**Films with (100) faces compared by work function and density of states near the Fermi level**

We start from 11 films with (100) faces. For each of them the table gives the work function and density of states near the Fermi level, calculated at the r2SCAN level with VASP. Each crystal structure was first relaxed with PBEsol, and the calculations started from these geometries.

```
crystal	crystal structure	film	work function (eV)	DOS within 0.2 eV of the Fermi level (states/eV per atom)
RhRu5(100)	C2/m	13.1 Å	5.167	1.181
CeNi2Ge2(100)	I4/mmm	8.2 Å	3.984	1.385
Zr5CN4(100)	C2/m	18.7 Å	3.695	0.298
VNi3(100)	I4/mmm	3.5 Å	4.868	1.426
Nb2GeAsP2(100)	–	8 Å, Ge at the surface	3.930	0.435
TlNi2S2(100)	I4/mmm	3.7 Å	4.711	0.637
HfTi2(100)	C2/m	9.7 Å	4.392	1.319
Zr2Hf3TiN6(100)	C2/m	4.7 Å	3.291	0.601
RbHg2(100)	Imma	10.6 Å	2.667	0.532
BaCo2Ge2(100)	I4/mmm	9.9 Å	3.736	0.723
TiO(100)	C2/m	12.3 Å	3.222	0.578
```

The density of states near the Fermi level ranges from 0.298 states/eV per atom for Zr5CN4(100) to 1.426 states/eV per atom for VNi3(100). Crystals with a higher density of states near the Fermi level mostly have a larger work function as well, although this is a tendency rather than a strict rule.

A counterexample is found in Zr2Hf3TiN6(100) and Nb2GeAsP2(100): 0.601 states/eV per atom against 0.435 states/eV per atom in density of states near the Fermi level, so Zr2Hf3TiN6(100) has the higher density of states near the Fermi level, but 3.291 eV against 3.930 eV in work function, so its work function is smaller. One more exception: the density of states near the Fermi level is higher for CeNi2Ge2(100) (1.385 states/eV per atom) than for RhRu5(100) (1.181 states/eV per atom), but the work function of CeNi2Ge2(100), 3.984 eV, is smaller than the 5.167 eV found for RhRu5(100).